**Band gaps for a set of crystals that contain oxygen**

For 8 crystals that contain oxygen, the table gives the band gaps as calculated with PBE. The calculations were run in FLEUR. The crystal structures were relaxed beforehand with a different method, PBEsol. The mean atomic mass needs no calculation of this kind, since it follows from the formula of each crystal.

| crystal | structure | band gap (eV) | mean atomic mass (u) |
|---|---|---|---|
| MgZr2O5 | Cmcm | 4.38 | 35.8 |
| Mg3ZnO4 | Pmmm | 3.02 | 25.3 |
| SrTiO3 | Imma | 1.98 | 36.7 |
| MgZnO2 | I4_1/amd | 1.98 | 30.4 |
| Bi2O3 | Fdd2 | 1.56 | 93.2 |
| TaPb2BiO6 | Fm-3m | 0.54 | 90.0 |
| LiAg7O4 | C2/m | 0.54 | 68.8 |
| SrCaPb2O6 | P4/mmm | 0.00 | 63.8 |

Crystals with a higher mean atomic mass mostly have a smaller band gap. This does not hold for Bi2O3 and SrCaPb2O6. Although Bi2O3 has a higher mean atomic mass, 93.2 u against 63.8 u, its band gap of 1.56 eV is larger than the 0.00 eV of SrCaPb2O6. MgZr2O5 has the largest band gap in the table, 4.38 eV, and SrCaPb2O6 the smallest, 0.00 eV. For the 3 crystals that contain magnesium, the average band gap is 3.13 eV. For all the others it is 0.92 eV.